The table below gives the formation energy and net spin moment per atom of 8 crystals of three elements. All values come from revPBE calculations carried out in SIESTA.

```
crystal   structure  formation energy (eV/atom)  net moment per atom (μB)
FeCoF4         Cmmm                       -1.89                      0.23
CoNiSi     P6_3/mmc                       -0.41                      0.12
InNi6Sn      P4/mmm                       -0.05                      0.10
BiFeO3         Pnma                       -1.10                      0.87
HfAl2Co3     P6/mmm                       -0.34                      0.15
Co4Si3Ge         Pm                       -0.36                      0.18
Co9Rh2Ir      P-62m                        0.04                      1.45
FeNiF4         Cmmm                       -1.88                      0.40
```

Co9Rh2Ir shows the highest formation energy in the table (0.04 eV/atom), while FeCoF4 shows the lowest (-1.89 eV/atom). We find no clear connection between the net spin moment per atom and the formation energy of these crystals.